## Computed band gap, effective hole mass and effective electron mass across crystals that contain lead

The table below lists the band gap, effective hole mass and effective electron mass of 9 crystals that contain lead. I calculate all values with PBE in SIESTA 5.4.2. I relaxed the crystal structures beforehand with PBEsol, a different method from the one behind these values.

| crystal | band gap (eV) | hole mass (mₑ) | electron mass (mₑ) |
|---|---|---|---|
| LaNbPb2O6 (Fm-3m) | 1.7 | 0.537 | 0.3 |
| HfTiPb2O6 (R3m) | 2.6 | 0.606 | 1.1 |
| SrSi2PbO6 (P4/mmm) | 1.7 | 0.685 | 0.3 |
| Rb2Pb2IBr2Cl3 (Pmm2) | 1.7 | 0.213 | 0.2 |
| HfTiPb2N4 (Pmc2_1) | 1.9 | 0.606 | 0.5 |
| HfSnPb2O6 (P4/mmm) | 2.4 | 1.701 | 0.3 |
| HfSnPb2O6 (I4mm) | 2.4 | 0.686 | 0.3 |
| ZrHfSn2Pb4O12 (Amm2) | 2.3 | 0.662 | 0.5 |
| CsRbPb2IBr2Cl3 (Pmm2) | 1.6 | 0.200 | 0.2 |

The band gap is largest for HfTiPb2O6, at 2.6 eV, and smallest for CsRbPb2IBr2Cl3, at 1.6 eV. On the whole, the effective electron mass rises with the band gap: where the band gap is larger, the effective electron mass tends to be larger too. HfSnPb2O6 (P4/mmm) and HfTiPb2N4 go against this: HfSnPb2O6 (P4/mmm) has the larger band gap (2.4 eV against 1.9 eV), yet its effective electron mass is smaller, 0.3 mₑ against 0.5 mₑ.